The volume per atom, lattice parameter c and minimum direct gap of crystals with the wurtzite structure

Calculations with revPBE, performed in GPAW, provide the volume per atom, lattice parameter c and minimum direct gap of 10 crystals with the wurtzite structure, which are shown in the table.

```
crystal  volume per atom (Å³)  c (Å)  minimum direct gap (eV)
GaP                     21.68  6.474                    1.287
SiGe                    22.42  6.559                    0.380
MgTe                    35.32  7.557                    2.422
BeO                      7.26  4.454                    7.157
CdTe                    37.12  7.723                    0.654
AlAs                    23.98  6.686                    1.690
SiC                     10.69  5.104                    3.933
SnC                     16.60  5.901                    0.730
MgO                     12.49  5.173                    3.413
AlSb                    30.64  7.262                    0.967
```

Ranking the entries by volume per atom and by lattice parameter c produces the same list. The largest lattice parameter c in the table belongs to CdTe (7.723 Å), while BeO has the smallest (4.454 Å).